# Results for crystals that contain nickel: Fermi velocity and net spin moment per atom

Below are the Fermi velocity and net spin moment per atom of 15 crystals that contain nickel. All values were calculated with r2SCAN+rVV10 in VASP 6.6.1. The structures had been relaxed beforehand with PBEsol.

| crystal | structure | mean Fermi velocity (×10⁵ m/s) | net moment per atom (μB) |
|---|---|---|---|
| MnFeCoNi | Pmm2 | 3.3 | 2.079 |
| MnFeNiPt | P4mm | 4.9 | 1.960 |
| FeNi | CsCl type | 3.2 | 1.868 |
| FeCoNi | P3m1 | 3.0 | 1.747 |
| Fe2NiPt | Pmmm | 4.8 | 1.745 |
| Co2NiPt | I4/mmm | 4.3 | 1.238 |
| FeNi2Pt | Pmmm | 3.3 | 1.218 |
| FeNiPdPt | P2/m | 3.5 | 1.213 |
| MnNi2Sb | Heusler | 5.0 | 1.053 |
| CoNiPt | P3m1 | 3.8 | 0.986 |
| AlCo2Ni | Pmmm | 2.7 | 0.904 |
| CoNi2Cu | R3m | 3.4 | 0.769 |
| NiPdPt | P3m1 | 4.7 | 0.563 |
| NiAg | Cmmm | 3.8 | 0.225 |
| TiNi2W | P4/mmm | 3.4 | 0.157 |

We saw no clear link between the net spin moment per atom and the Fermi velocity of these crystals. The mean Fermi velocity was 4.4 ×10⁵ m/s for the 3 crystals that contain manganese, against 3.7 ×10⁵ m/s for the rest.